Using PBEsol+D3(BJ) in SIESTA 5.4.2, the minimum direct gap, mean nearest-neighbour distance and electron affinity were calculated for 14 films with (11-20) faces, and these values make up the table below.

| crystal | crystal structure | film | minimum direct gap (eV) | mean nearest-neighbour distance (Å) | electron affinity (eV) |
|---|---|---|---|---|---|
| KBiS2(11-20) | R-3m | 8.3 Å | 2.0 | 2.7370 | 2.5 |
| Sr2IN(11-20) | R-3m | 5.9 Å | 0.5 | 2.6565 | 1.8 |
| In2S3(11-20) | R-3c | 13.1 Å | 0.4 | 2.5317 | 5.7 |
| Cd2HgS3(11-20) | P3m1 | 8.3 Å | 1.5 | 2.4720 | 4.2 |
| CdS(11-20) | wurtzite | 8.3 Å | 2.1 | 2.4696 | 4.0 |
| ZnCdSe2(11-20) | R3m | 4.1 Å | 2.4 | 2.4478 | 3.4 |
| MgHgS2(11-20) | R3m | 6.1 Å | 2.0 | 2.4353 | 3.8 |
| Zn2AsBr(11-20) | R3m | 8.1 Å | 1.4 | 2.4046 | 3.8 |
| AlInP2(11-20) | R3m | 4.0 Å | 2.1 | 2.3699 | 3.7 |
| RbLaF4(11-20) | R-3m | 4.2 Å | 6.4 | 2.3541 | 0.6 |
| CdZnS2(11-20) | P3m1 | 7.9 Å | 2.4 | 2.3444 | 3.9 |
| Zn3Cd2S5(11-20) | R3m | 5.9 Å | 2.5 | 2.3329 | 3.6 |
| LaAgF4(11-20) | R-3m | 6.2 Å | 2.9 | 2.3321 | 2.3 |
| MgZnO2(11-20) | P3m1 | 4.9 Å | 2.4 | 1.9181 | 3.2 |

There is a tendency in the table for a larger mean nearest-neighbour distance to go together with a smaller minimum direct gap, even if not every crystal fits it. RbLaF4(11-20) does not follow this trend, however: its mean nearest-neighbour distance is larger than that of MgZnO2(11-20) (2.3541 Å against 1.9181 Å), yet its minimum direct gap, 6.4 eV, is larger than the 2.4 eV of MgZnO2(11-20). The same kind of deviation also appears for CdS(11-20) and Zn2AsBr(11-20). Although CdS(11-20) has the larger mean nearest-neighbour distance, with 2.4696 Å compared to 2.4046 Å for Zn2AsBr(11-20), its minimum direct gap is larger, at 2.1 eV against 1.4 eV.